Set out below are the electron affinity and ionisation energy of 9 sheets that contain sulfur. Every value was calculated with VASP, using HSEsol. The calculations start from structures that had been relaxed with PBE+D3(BJ).

```
crystal                          form  electron affinity (eV)  ionisation energy (eV)
SnS2                     single layer                     5.1                    7.39
In2S3     parallel, S over a deeper S                     5.8                    7.34
ZrS2      parallel, S over a deeper S                     5.2                    6.94
InS                          2 layers                     4.5                    6.67
MoS2            turned 180°, S over S                     4.0                    6.16
PtS2                         2 layers                     4.7                    6.05
W2SeS3                       2 layers                     4.0                    5.91
WS2      turned 180°, S over a hollow                     3.7                    5.72
WSeS                         4 layers                     4.3                    5.63
```

A larger electron affinity tends to accompany a higher ionisation energy in this table. The tendency does not hold for WSeS and MoS2. Although the electron affinity of WSeS is larger (4.3 eV as against 4.0 eV), its ionisation energy of 5.63 eV is lower than the 6.16 eV of MoS2.